Data memo: distance to the site's neighbours and change in volume per atom of sodium-doped crystals that contain oxygen

Scope: 11 sodium-doped crystals that contain oxygen. Quantities: distance to the site's neighbours and change in volume per atom. Method: r2SCAN, run in the unnamed code.

```
crystal,crystal structure,defect,mean distance to neighbours (Å),change in volume (%)
KNbO3,Amm2,"Na-doped, cell of 30 atoms",2.84,-0.74
Sr3V2O8,R-3m,"Na-doped, cell of 26 atoms",2.73,-0.61
SrCaTi2O6,I-42m,"Na-doped, cell of 40 atoms",2.67,0.27
KPd2O3,R-3m,"Na-doped, cell of 48 atoms",2.63,-1.18
SrO2,Cmcm,"Na-doped, cell of 48 atoms",2.55,-0.65
CaO,I4/mmm,"Na-doped, +3% biaxial strain in the (001) plane, cell of 32 atoms",2.54,-0.25
CaSc2O4,Cmcm,"Na-doped, cell of 42 atoms",2.45,-0.07
MgCu2O3,Pmmn,"Na-doped, cell of 48 atoms",2.28,1.01
SiO2,P3_221,"Na-doped, cell of 27 atoms",2.25,7.53
Li2ScInO4,I-4m2,"Na-doped, cell of 32 atoms",2.24,1.62
LiO,P6_3/mmc,"Na-doped, cell of 72 atoms",2.23,1.67
```

The distance to the site's neighbours is largest for Na-doped KNbO3, at 2.84 Å, and smallest for Na-doped LiO, at 2.23 Å. Crystals with a larger distance to the site's neighbours mostly have a smaller change in volume per atom. One exception is Na-doped Sr3V2O8 against Na-doped KPd2O3: Na-doped Sr3V2O8 has the larger distance to the site's neighbours (2.73 Å against 2.63 Å), yet its change in volume per atom is larger (−0.61 % against −1.18 %). The 3 crystals that contain strontium have a mean distance to the site's neighbours of 2.65 Å. The others average 2.43 Å.